# Computed density of states near the Fermi level, mean nearest-neighbour distance and Fermi velocity for crystals that contain copper

We ran optB88-vdW in CP2K 2026.2 on 12 crystals that contain copper. What came out is the density of states near the Fermi level, mean nearest-neighbour distance and Fermi velocity you see in the table. The mean atomic mass isn't a calculated result. It follows straight from the formula.

```
crystal   structure  DOS within 0.2 eV of the Fermi level (states/eV per atom)  mean nearest-neighbour distance (Å)  mean Fermi velocity (×10⁵ m/s)  mean atomic mass (u)
AlCu           R-3m                                                      0.333                                2.614                             9.7                  45.3
AlCu        WC type                                                      0.247                                2.603                             8.8                  45.3
AlCuAgPt       Pmmm                                                      0.373                                2.672                             7.2                  98.4
ScCu      CsCl type                                                      0.685                                2.813                             4.9                  54.3
CuSbS2          R3m                                                      0.554                                2.405                             4.3                  62.4
CuSbSe2         R3m                                                      0.454                                2.542                             3.8                  85.8
CuSbTe2         R3m                                                      0.374                                2.735                             3.6                 110.1
CuRu        WC type                                                      1.317                                2.654                             3.5                  82.3
Ti2AlCu        Cmmm                                                      1.075                                2.688                             3.0                  46.6
ScCuAsCl        R3m                                                      0.929                                2.483                             2.3                  54.7
TiAlCuW       F-43m                                                      0.882                                2.690                             2.0                  80.6
NiCuRu         Imm2                                                      1.574                                2.571                             2.0                  74.4
```

The mean nearest-neighbour distance runs from 2.405 Å for CuSbS2 up to 2.813 Å for ScCu. Sort by the mean nearest-neighbour distance and look at the mean atomic mass. It jumps around. No clear relation. Compare AlCuAgPt and Ti2AlCu. The mean nearest-neighbour distance is almost the same, 2.672 Å and 2.688 Å. The mean atomic mass isn't: 98.4 u against 46.6 u.